Take 11 films that contain arsenic. Their surface energy, band gap and electron affinity, as listed below, were obtained from PBEsol calculations in VASP.

| crystal | crystal structure | film | surface energy (J/m²) | band gap (eV) | electron affinity (eV) |
|---|---|---|---|---|---|
| MgAs2O6(100) | P4_2/mnm | 8.9 Å | 0.646 | 1.733 | 6.47 |
| Ga3As2P(11-20) | P3m1 | 3.9 Å | 0.590 | 1.597 | 3.74 |
| Ga2InAs3(11-20) | P3m1 | 4.1 Å | 0.491 | 1.514 | 3.70 |
| Ag3AsS4(100) | Pmn2_1 | 7.7 Å | 0.298 | 1.409 | 4.38 |
| MgGeAs2(110) | I-42d | 4.2 Å | 0.561 | 1.086 | 4.32 |
| Al4GaAs5(100) | Imm2 | 8.0 Å | 0.787 | 1.065 | 4.24 |
| AlGa2SbAs2(100) | I-4m2 | 4.1 Å | 0.555 | 1.007 | 3.94 |
| Ga3In2As5(11-20) | R3m | 8.3 Å | 0.561 | 0.991 | 3.97 |
| AlIn2Sb2As(100) | Imm2 | 8.8 Å | 0.485 | 0.791 | 3.94 |
| Al5As4P(100) | I-4 | 17.8 Å | 1.387 | 0.379 | 4.46 |
| Al3GaBiAs3(11-20) | R3m | 10.3 Å | 0.576 | 0.282 | 4.42 |

Now compare the band gap with the electron affinity. In this table there is no clear relation between them. Now split the table. 5 crystals contain aluminium. Their mean band gap is 0.705 eV. The others average 1.388 eV.